# Computed density of states near the Fermi level, distance to the site's neighbours and change in volume per atom of point defects in crystals that contain nitrogen

We calculated the density of states near the Fermi level, distance to the site's neighbours and change in volume per atom of 6 point defects in crystals that contain nitrogen with GFN1-xTB in tblite. The table reports the results.

```
crystal  crystal structure                                          defect  DOS within 0.4 eV of the Fermi level (states/eV per atom)  mean distance to neighbours (Å)  change in volume (%)
B5PN4                  R3m                                           25% C                                                      0.102                           1.6237                   1.4
B4PN3                   Cm                       O-doped, cell of 40 atoms                                                      0.179                           1.5048                  -0.3
B2AsN                 C2/m  12.5% O, +3% biaxial strain in the (010) plane                                                      0.139                           1.5774                   0.4
B7P3N4                 R3m                                           25% C                                                      0.100                           1.6690                   0.8
B3PN2                 P3m1                                         12.5% O                                                      0.054                           1.9628                   3.4
B4AsN3                P3m1                                         16.7% C                                                      0.041                           1.6071                   6.4
```

Among these crystals, B4AsN3 with 16.7% C reaches the largest change in volume per atom. The crystal with the smallest change in volume per atom is O-doped B4PN3. Crystals with a larger change in volume per atom tend to have a lower density of states near the Fermi level. B5PN4 with 25% C and B7P3N4 with 25% C form an exception. The change in volume per atom of B5PN4 with 25% C (1.4 %) is larger than that of B7P3N4 with 25% C (0.8 %). Even so, the density of states near the Fermi level of B5PN4 with 25% C (0.102 states/eV per atom) is higher than that of B7P3N4 with 25% C (0.100 states/eV per atom).